Maximum atomic spin moment, formation energy and volume per atom for a set of crystals of space group Pnma

This table contains the maximum atomic spin moment, formation energy and volume per atom of 9 crystals of space group Pnma. All values were obtained from calculations with PBE+U in VASP.

| crystal | max. spin moment of an atom (μB) | formation energy (eV/atom) | volume per atom (Å³) |
|---|---|---|---|
| SrYNiO4 | 1.3 | -2.68 | 12.82 |
| CoIO4 | 2.9 | -0.94 | 14.21 |
| NaMnCuO2 | 4.2 | -1.20 | 13.54 |
| RbFeGeO4 | 4.2 | -1.99 | 18.58 |
| MnCuAsO4 | 4.6 | -1.54 | 12.89 |
| MnZnGeO4 | 4.6 | -2.01 | 12.24 |
| Eu2NiP3 | 6.7 | -0.82 | 21.35 |
| EuGaPt | 6.7 | -0.85 | 21.84 |
| GdGaO3 | 6.8 | -3.06 | 11.68 |

In most cases, a larger volume per atom is accompanied by a higher formation energy. The tendency does not hold for RbFeGeO4 and NaMnCuO2. The volume per atom is 18.58 Å³ for RbFeGeO4 and 13.54 Å³ for NaMnCuO2, but the formation energy of RbFeGeO4, -1.99 eV/atom, is lower than the -1.20 eV/atom of NaMnCuO2. Although the volume per atom of SrYNiO4 (12.82 Å³) is close to that of MnCuAsO4 (12.89 Å³), the two differ markedly in formation energy, with -2.68 eV/atom and -1.54 eV/atom.